Results for crystals that contain caesium: mean nearest-neighbour distance and maximum atomic spin moment

Calculations with PBE+U in SIESTA were carried out for 8 crystals that contain caesium. The table gives the resulting mean nearest-neighbour distance and maximum atomic spin moment. The mean atomic mass is obtained from the composition and does not depend on the calculations. It should be borne in mind that these calculations do not show whether every crystal listed can be made. Some are known only as hypothetical structures.

| crystal | structure | mean nearest-neighbour distance (Å) | mean atomic mass (u) | max. spin moment of an atom (μB) |
|---|---|---|---|---|
| CsMnF3 | cubic perovskite | 2.366 | 48.97 | 4.73 |
| CsRbMnHgF6 | P4_2/mmc | 2.363 | 58.79 | 4.69 |
| Cs2NaFeF6 | Fm-3m | 2.254 | 45.86 | 4.37 |
| Cs2LiFeF6 | P-3m1 | 2.222 | 44.26 | 4.27 |
| CsRbMnF6 | F-43m | 2.137 | 43.03 | 2.93 |
| CsKMnF6 | F-43m | 2.127 | 37.88 | 2.93 |
| CsNaMnF6 | F-43m | 2.115 | 36.09 | 2.93 |
| CsVMo2O8 | P-3m1 | 1.917 | 41.98 | 1.76 |

At the two ends of the range in mean nearest-neighbour distance are CsVMo2O8, with 1.917 Å, and CsMnF3, with 2.366 Å. A larger mean nearest-neighbour distance mostly goes together with a larger maximum atomic spin moment in this table.